**Data set of lead-doped crystals: substitution energy, change in volume per atom and distance to the site's neighbours**

The table below gives substitution energy, change in volume per atom and distance to the site's neighbours for 12 lead-doped crystals, calculated with PBE using VASP 6.6.1.

| crystal | crystal structure | defect | substitution energy (eV) | change in volume (%) | mean distance to neighbours (Å) |
|---|---|---|---|---|---|
| ScAlN2 | C2/m | Pb-doped, cell of 24 atoms | 6.1 | 8.01 | 2.40 |
| GaInCu2O4 | P-3m1 | Pb-doped, cell of 32 atoms | 2.4 | 5.65 | 2.34 |
| TiN | rock salt | Pb-doped, cell of 32 atoms | 9.0 | 4.79 | 2.30 |
| NaFeO2 | C2/m | Pb-doped, cell of 32 atoms | 2.2 | 3.31 | 2.46 |
| InCuO2 | P6_3/mmc | Pb-doped, cell of 32 atoms | 1.8 | 2.60 | 2.37 |
| Al2SbAs | P-4m2 | Pb-doped, cell of 32 atoms | 1.4 | 2.47 | 2.88 |
| In6SbP5 | Pm | Pb-doped, cell of 24 atoms | 1.2 | 1.94 | 2.74 |
| Ga4InAs3P2 | R3m | Pb-doped, cell of 40 atoms | 1.2 | 1.28 | 2.72 |
| Ga2InBP4 | P3m1 | Pb-doped, cell of 32 atoms | 1.5 | 0.93 | 2.60 |
| KSrVO4 | Pnma | Pb-doped, cell of 28 atoms | 4.2 | 0.69 | 2.66 |
| InBi | P4/nmm | Pb-doped, cell of 32 atoms | 0.1 | 0.49 | 3.40 |
| VBi2AsO8 | I-4 | Pb-doped, cell of 24 atoms | 1.3 | 0.35 | 2.50 |

The substitution energy and the distance to the site's neighbours mostly move in opposite directions: a higher substitution energy usually comes with a smaller distance to the site's neighbours. Compare Pb-doped KSrVO4 with Pb-doped InCuO2. Although Pb-doped KSrVO4 has the higher substitution energy (4.2 eV, against 1.8 eV), its distance to the site's neighbours of 2.66 Å is larger than the 2.37 Å of Pb-doped InCuO2. The same happens for Pb-doped ScAlN2 and Pb-doped GaInCu2O4. Although Pb-doped ScAlN2 has a higher substitution energy (6.1 eV, against 2.4 eV for Pb-doped GaInCu2O4), its distance to the site's neighbours is larger, at 2.40 Å compared with 2.34 Å. All defects are neutral, and their energies refer to atoms exchanged with the pure elements.